Summary of band gap, ionisation energy and electron affinity for films with (110) faces

For 11 films with (110) faces, the band gap, ionisation energy and electron affinity were calculated in GPAW with HSE06@PBE, and the table collects the results. Structural relaxation had been done separately, with LDA.

\begin{tabular}{lrrrrr}
\hline
crystal & crystal structure & film & band gap (eV) & ionisation energy (eV) & electron affinity (eV) \\
\hline
CaF2(110) & fluorite & 9.4 Å & 7.63 & 8.4 & 0.78 \\
SrF2(110) & fluorite & 6.0 Å & 7.24 & 8.0 & 0.79 \\
Si2N2O(110) & – & 14 Å, N at the surface & 5.28 & 7.7 & 2.39 \\
RbBr(110) & CsCl type & 5.6 Å & 4.87 & 6.1 & 1.23 \\
NbBO4(110) & I4\_1/amd & 6.5 Å & 4.84 & 9.0 & 4.20 \\
Ta2O5(110) & Cmmm & 3.7 Å & 4.74 & 7.9 & 3.18 \\
AlN(110) & zinc blende & 13.8 Å & 4.07 & 6.5 & 2.46 \\
Na2S(110) & antifluorite & 15.8 Å & 3.34 & 5.4 & 2.02 \\
MgZnO2(110) & P4/mmm & 12.6 Å & 3.24 & 5.8 & 2.57 \\
GaSb(110) & zinc blende & 4.3 Å & 1.46 & 5.1 & 3.63 \\
AgInTe2(110) & I-42d & 6.7 Å & 1.29 & 5.6 & 4.33 \\
\hline
\end{tabular}

The lowest ionisation energy in the table belonged to GaSb(110) (5.1 eV), the highest to NbBO4(110) (9.0 eV). On the whole, the band gap rose with the ionisation energy, though not in every case. One exception was NbBO4(110): its ionisation energy was higher than that of SrF2(110) (9.0 eV against 8.0 eV), yet its band gap was smaller (4.84 eV against 7.24 eV).